The table below gives the mean nearest-neighbour distance, density and Fermi velocity of 16 crystals that contain lithium. All values come from PBE calculations carried out in GPAW.

| crystal | structure | mean nearest-neighbour distance (Å) | density (g/cm³) | mean Fermi velocity (×10⁵ m/s) |
|---|---|---|---|---|
| LiAlAg2 | Heusler | 2.75 | 6.481 | 12.020 |
| LiZnB2 | P-6m2 | 1.92 | 3.731 | 10.385 |
| Li2InAg | F-43m | 2.86 | 5.473 | 10.167 |
| LiCu | R-3m | 2.63 | 4.497 | 8.986 |
| Li2InPd | F-43m | 2.78 | 5.926 | 8.659 |
| Li2GaPd | F-43m | 2.65 | 5.526 | 8.438 |
| Li2AlPd | F-43m | 2.65 | 4.274 | 8.352 |
| Li2Pb | antifluorite | 2.89 | 4.948 | 6.436 |
| Li2CuSb | Heusler | 2.76 | 5.135 | 6.239 |
| LiNb | CsCl type | 2.72 | 5.380 | 4.694 |
| LiGaTe2 | R-3m | 2.89 | 5.517 | 4.415 |
| LiTlRu2 | I4/mmm | 2.69 | 10.836 | 3.847 |
| LiHf | WC type | 2.97 | 7.361 | 3.665 |
| Li3La | P4/mmm | 3.17 | 2.454 | 1.807 |
| Li3Ti | Cu3Au type | 2.94 | 1.580 | 1.284 |
| LiCeBi | half-Heusler | 2.96 | 7.419 | 0.864 |

The Fermi velocity spans a range from 0.864 ×10⁵ m/s for LiCeBi to 12.020 ×10⁵ m/s for LiAlAg2. Crystals with a larger mean nearest-neighbour distance mostly have a lower Fermi velocity. One exception concerns Li2InAg and LiTlRu2: Li2InAg has the larger mean nearest-neighbour distance, 2.86 Å compared with 2.69 Å, but its Fermi velocity, 10.167 ×10⁵ m/s, is higher than the 3.847 ×10⁵ m/s of LiTlRu2. LiAlAg2 and Li2GaPd form a further exception. LiAlAg2 has the larger mean nearest-neighbour distance (2.75 Å against 2.65 Å), but its Fermi velocity of 12.020 ×10⁵ m/s is higher than the 8.438 ×10⁵ m/s of Li2GaPd. Consider LiAlAg2 and LiNb. Their mean nearest-neighbour distance nearly coincides at 2.75 Å and 2.72 Å, while the Fermi velocity takes the distinct values 12.020 ×10⁵ m/s and 4.694 ×10⁵ m/s.